## Outward shift of the neighbours and density of states near the Fermi level in point defects in crystals that contain gold, calculated values

The table lists outward shift of the neighbours and density of states near the Fermi level for 12 point defects in crystals that contain gold. All values were calculated with PBE in the unnamed plane-wave code.

| crystal | crystal structure | defect | mean outward shift of neighbours (Å) | DOS within 0.4 eV of the Fermi level (states/eV per atom) |
|---|---|---|---|---|
| Zr3Au | Pm-3n | Zr vacancy, cell of 31 atoms | -0.04 | 1.09 |
| Au3Pt5 | I4/mmm | Pt-on-Au antisite (next to 4 Au and 8 Pt), cell of 32 atoms | -0.02 | 0.98 |
| CuAgAu3Sn3 | Pm | Au vacancy (site 2 of 3), cell of 31 atoms | -0.16 | 0.45 |
| MnAu2 | I4/mmm | Au-on-Mn antisite, cell of 27 atoms | 0.04 | 0.40 |
| CuAuSnBi | P3m1 | Sn-on-Cu antisite, cell of 36 atoms | 0.18 | 0.39 |
| CuAuSn2 | P-6m2 | Cu-on-Sn antisite (next to 3 Au and 3 Cu), cell of 32 atoms | -0.09 | 0.37 |
| SrAu5 | P6/mmm | Sr vacancy, cell of 53 atoms | -0.03 | 0.33 |
| Ag3Au3Sn2 | Amm2 | Au vacancy (site 1 of 2), cell of 31 atoms | -0.06 | 0.30 |
| AgAu7 | Fm-3m | Ag vacancy, cell of 31 atoms | -0.04 | 0.29 |
| CuAu6 | R-3m | Au-on-Cu antisite, cell of 28 atoms | 0.05 | 0.29 |
| Au | hcp | Au vacancy, cell of 35 atoms | -0.05 | 0.28 |
| NaAu2 | I4_1/amd | Au vacancy, −0.5% biaxial strain in the (001) plane, cell of 23 atoms | -0.02 | 0.27 |

The largest outward shift of the neighbours is that of the Sn-on-Cu antisite in CuAuSnBi, at 0.18 Å. The smallest outward shift of the neighbours is that of the Au vacancy in CuAgAu3Sn3, at -0.16 Å. Outward shift of the neighbours says little about density of states near the Fermi level in this set. No clear pattern shows. Split the table by whether the crystals contain silver. The 3 that do have a mean outward shift of the neighbours of -0.09 Å. The others average 0.00 Å.